Each of the 6 crystals that contain chromium in the table was calculated with r2SCAN in the unnamed code, and the columns give the elastic constant C11, Debye temperature, formation energy and density of states near the Fermi level that came out.

```
crystal	structure	C11 (GPa)	elastic Debye temperature (K)	formation energy (eV/atom)	DOS within 0.2 eV of the Fermi level (states/eV per atom)
CrMoCN	P-6m2	636.5	889.4	-0.228	0.4
Cr3Si	Pm-3n	528.1	739.4	-0.156	0.6
Cr2N	P-31m	511.9	736.0	-0.252	1.0
Cr2Al	I4/mmm	376.2	633.2	0.032	0.8
Nb5Cr4W	P4/mmm	363.4	335.3	0.153	0.9
Ta8Cr	I4/mmm	293.9	259.8	0.062	1.2
```

The order by Debye temperature and the order by elastic constant C11 are identical for all crystals in the table. CrMoCN has the highest elastic constant C11 in the table, at 636.5 GPa, and Ta8Cr has the lowest elastic constant C11, at 293.9 GPa.